# Computed density and volume per atom across crystals of three elements

This table brings together the density and volume per atom of 11 crystals of three elements. The numbers come from calculations with PBE in VASP.

| crystal | structure | density (g/cm³) | volume per atom (Å³) |
|---|---|---|---|
| YAl5N6 | R32 | 3.81 | 11.2 |
| SrRuO3 | Cmcm | 6.35 | 12.4 |
| HfFe6Ge6 | P6/mmm | 8.82 | 13.8 |
| MnInNi2 | P4_2/mmc | 8.47 | 14.1 |
| Ru2AsP | Pmc2_1 | 8.68 | 14.7 |
| TiNbAl10 | P312 | 3.48 | 16.3 |
| HfSiS | P4/nmm | 7.92 | 16.7 |
| LaRu4As12 | Im-3 | 7.52 | 18.7 |
| AlGa5P6 | Cm | 3.73 | 20.9 |
| PdPt3Sb8 | R-3 | 9.84 | 23.4 |
| Zn5Hg3Te8 | P3m1 | 6.29 | 32.2 |

There is no clear link between the volume per atom and the density in these results. We compute density as mean atomic mass over volume per atom. Taking mass in u and volume in Å³, the ratio times 1.6605 gives g/cm³.